Listed below are 6 crystals of space group C2/c together with their densities of states near the Fermi level. These quantities were computed with r2SCAN, and the calculations were run in GPAW 26.7.0. Unlike the other quantities, the mean atomic mass is determined by the formula alone and was not calculated.

```
crystal,DOS within 0.2 eV of the Fermi level (states/eV per atom),mean atomic mass (u)
MgZn2,0.245,52
Sr2InPd2,0.372,101
BaN2,0.462,55
NiPd3,0.834,94
RhRu2,0.867,102
Pd3Ir,1.408,128
```

The values of the density of states near the Fermi level span the interval between 0.245 states/eV per atom, found for MgZn2, and 1.408 states/eV per atom, found for Pd3Ir. The mean atomic mass and the density of states near the Fermi level vary largely in the same direction: a higher mean atomic mass usually coincides with a higher density of states near the Fermi level. A counterexample is provided by Sr2InPd2 and BaN2. With a mean atomic mass of 101 u, Sr2InPd2 exceeds the 55 u of BaN2 in this respect, yet its density of states near the Fermi level is lower: 0.372 states/eV per atom, as opposed to 0.462 states/eV per atom for BaN2. With mean atomic masses of 101 u and 102 u, Sr2InPd2 and RhRu2 are nearly alike in this respect. Their densities of states near the Fermi level, however, are 0.372 states/eV per atom and 0.867 states/eV per atom respectively.